Crystals that contain nickel: computed density of states near the Fermi level, net spin moment per atom and degree of spin polarisation near the Fermi level

The table below lists the density of states near the Fermi level, net spin moment per atom and degree of spin polarisation near the Fermi level of 7 crystals that contain nickel, all calculated with TPSS in Quantum ESPRESSO 7.5. All calculations start from structures relaxed earlier with PBEsol.

```json
[
  {"crystal": "Fe5Ni2Pt3 (P4/mmm)", "DOS within 0.2 eV of the Fermi level (states/eV per atom)": 0.65, "net moment per atom (μB)": 1.68, "degree of spin polarisation (%)": 50.6},
  {"crystal": "FeNiB (Ima2)", "DOS within 0.2 eV of the Fermi level (states/eV per atom)": 0.64, "net moment per atom (μB)": 0.82, "degree of spin polarisation (%)": 43.2},
  {"crystal": "FeNiB2 (Amm2)", "DOS within 0.2 eV of the Fermi level (states/eV per atom)": 0.31, "net moment per atom (μB)": 0.31, "degree of spin polarisation (%)": 19.4},
  {"crystal": "FeCoNiPt (Pmmm)", "DOS within 0.2 eV of the Fermi level (states/eV per atom)": 0.57, "net moment per atom (μB)": 1.42, "degree of spin polarisation (%)": 41.2},
  {"crystal": "CoNiCuPt (Pmmm)", "DOS within 0.2 eV of the Fermi level (states/eV per atom)": 0.90, "net moment per atom (μB)": 0.76, "degree of spin polarisation (%)": 63.4},
  {"crystal": "FeNi (P4/mmm)", "DOS within 0.2 eV of the Fermi level (states/eV per atom)": 0.57, "net moment per atom (μB)": 1.65, "degree of spin polarisation (%)": 48.6},
  {"crystal": "Ni2Pt (P-3m1)", "DOS within 0.2 eV of the Fermi level (states/eV per atom)": 1.45, "net moment per atom (μB)": 0.55, "degree of spin polarisation (%)": 75.0}
]
```

In most cases, a crystal with a higher density of states near the Fermi level also has a higher degree of spin polarisation near the Fermi level. FeNiB and FeNi run against this tendency: the density of states near the Fermi level of FeNiB is higher (0.64 states/eV per atom against 0.57 states/eV per atom), yet its degree of spin polarisation near the Fermi level is lower (43.2 % against 48.6 %).

At one end of the range lies Ni2Pt, with a degree of spin polarisation near the Fermi level of 75.0 %. At the other lies FeNiB2, with 19.4 %. The 4 crystals that contain platinum have a mean degree of spin polarisation near the Fermi level of 57.5 %, the others one of 37.1 %.